Calculated longitudinal speed of sound, shear modulus, transverse speed of sound and mean nearest-neighbour distance of crystals with the cubic perovskite structure

Calculations with MACE-MPA-0, run in MACE 0.3.16, provide the longitudinal speed of sound, shear modulus, transverse speed of sound and mean nearest-neighbour distance of the 7 crystals with the cubic perovskite structure below.

```json
[
  {"crystal": "SrHfS3", "longitudinal speed of sound (km/s)": 5.028, "shear modulus (GPa)": 38, "transverse speed of sound (km/s)": 2.76, "mean nearest-neighbour distance (Å)": 2.688},
  {"crystal": "ScPbO3", "longitudinal speed of sound (km/s)": 5.094, "shear modulus (GPa)": 44, "transverse speed of sound (km/s)": 2.50, "mean nearest-neighbour distance (Å)": 2.239},
  {"crystal": "SrTaO3", "longitudinal speed of sound (km/s)": 5.951, "shear modulus (GPa)": 71, "transverse speed of sound (km/s)": 3.02, "mean nearest-neighbour distance (Å)": 2.199},
  {"crystal": "AlBiO3", "longitudinal speed of sound (km/s)": 6.234, "shear modulus (GPa)": 103, "transverse speed of sound (km/s)": 3.47, "mean nearest-neighbour distance (Å)": 2.061},
  {"crystal": "YGaO3", "longitudinal speed of sound (km/s)": 7.192, "shear modulus (GPa)": 93, "transverse speed of sound (km/s)": 3.92, "mean nearest-neighbour distance (Å)": 2.080},
  {"crystal": "GdGaO3", "longitudinal speed of sound (km/s)": 6.155, "shear modulus (GPa)": 87, "transverse speed of sound (km/s)": 3.31, "mean nearest-neighbour distance (Å)": 2.088},
  {"crystal": "AlGaO3", "longitudinal speed of sound (km/s)": 7.257, "shear modulus (GPa)": 72, "transverse speed of sound (km/s)": 3.92, "mean nearest-neighbour distance (Å)": 2.010}
]
```

The mean nearest-neighbour distance ranges from 2.010 Å for AlGaO3 to 2.688 Å for SrHfS3. As a rule, the mean nearest-neighbour distance is smaller where the longitudinal speed of sound is higher, with some exceptions. YGaO3 runs against this trend. Its longitudinal speed of sound is higher than that of AlBiO3 (7.192 km/s against 6.234 km/s), yet its mean nearest-neighbour distance is larger (2.080 Å against 2.061 Å).